This table covers 9 films with (010) faces. For each, the electron affinity and ionisation energy were computed with TPSS. VASP was used. The crystal structures were relaxed beforehand with PBEsol. This is a different method.

| crystal | crystal structure | film | electron affinity (eV) | ionisation energy (eV) |
|---|---|---|---|---|
| LaYSc2O6(010) | Cm | 5.2 Å | 1.3 | 4.255 |
| AlBN2(010) | Pmc2_1 | 15.0 Å | 3.0 | 5.193 |
| TiSiN2O(010) | Cc | 11.6 Å | 3.2 | 5.155 |
| HfTiO4(010) | P2_12_12 | 7.6 Å | 3.7 | 6.478 |
| Ge2TeS(010) | Cm | 6.0 Å | 4.1 | 4.741 |
| Al4Sb3As(010) | Cm | 8.6 Å | 4.2 | 5.019 |
| In3As2P(010) | Imm2 | 19.2 Å | 4.2 | 4.902 |
| GeSe2(010) | Fdd2 | 15.7 Å | 4.4 | 5.873 |
| BiSbTe2Se(010) | Cm | 6.4 Å | 4.6 | 4.620 |

The ionisation energy ranges from 4.255 eV for LaYSc2O6(010) to 6.478 eV for HfTiO4(010). A clear link between electron affinity and ionisation energy is not seen here.